This memo collects calculated density of states near the Fermi level, distance to the site's neighbours and change in volume per atom for 8 point defects in crystals that contain strontium. The calculations were run with PBE in VASP 6.6.1.

```
crystal     crystal structure                      defect  DOS within 0.4 eV of the Fermi level (states/eV per atom)  mean distance to neighbours (Å)  change in volume (%)
SrMg2                P6_3/mmc                      25% Zr                                                        0.9                           3.6313                  -8.7
SrAuSi3                  I4mm  Zn-doped, cell of 25 atoms                                                        0.3                           2.5439                  -0.2
BaSrZn2Ge2              P-6m2   Y-doped, cell of 24 atoms                                                        0.4                           3.4196                  -3.7
SrPd2AsP                 P4mm                     16.7% K                                                        0.4                           3.3732                   0.0
SrCu2O3                  Pmmn                     8.33% N                                                        0.3                           1.8415                   2.6
SrFeO2                 P4/mmm                     12.5% P                                                        0.6                           2.1539                  10.0
SrHfSb4                  Aem2  Sc-doped, cell of 24 atoms                                                        0.5                           3.1540                   0.5
Sr2InPd2                 C2/c                      25% Ag                                                        0.5                           2.8856                   2.9
```

The distance to the site's neighbours and the change in volume per atom mostly move in opposite directions. A crystal with a larger distance to the site's neighbours usually has a smaller change in volume per atom. One exception: Sc-doped SrHfSb4 has a larger distance to the site's neighbours than Zn-doped SrAuSi3 (3.1540 Å against 2.5439 Å), while the change in volume per atom of Sc-doped SrHfSb4 is larger (0.5 % against -0.2 %). The change in volume per atom ranges from -8.7 % for SrMg2 with 25% Zr to 10.0 % for SrFeO2 with 12.5% P.